Calculated longitudinal speed of sound and mean nearest-neighbour distance for crystals that contain germanium

For 18 crystals that contain germanium, the longitudinal speed of sound and mean nearest-neighbour distance given here were computed with PBE, using GPAW.

```
crystal	structure	longitudinal speed of sound (km/s)	mean nearest-neighbour distance (Å)
KNaGeF6	F-43m	4.356	2.01
Si3GeC4	P-43m	10.605	1.92
SiGe3	P-4m2	5.523	2.45
RuGe	CsCl type	5.410	2.63
ZrGeO4	Pmn2_1	7.842	1.96
HfGeO4	Cmmm	6.856	1.96
Sc3AlGe	Pm-3m	6.013	2.72
SiGeO4	Cmmm	9.449	1.83
SiGeC6	P-4m2	11.725	1.71
SiGe3C4	P-43m	8.718	1.94
TiGeO4	Cmmm	8.611	1.93
SiGe2	P3m1	5.750	2.44
GePb3Se4	Pm-3m	3.445	3.05
GeSnO4	Cmmm	7.212	1.95
SiGe7	P-43m	4.996	2.46
PtGe	CsCl type	3.343	2.76
CsRbGeF6	F-43m	2.715	2.14
Si6GeSn	R3m	6.597	2.42
```

Crystals with a larger mean nearest-neighbour distance tend to have a lower longitudinal speed of sound, though the trend is not strict. Among the crystals that break the pattern are Sc3AlGe and CsRbGeF6, where a larger mean nearest-neighbour distance for Sc3AlGe (2.72 Å against 2.14 Å) goes with a higher longitudinal speed of sound (6.013 km/s against 2.715 km/s).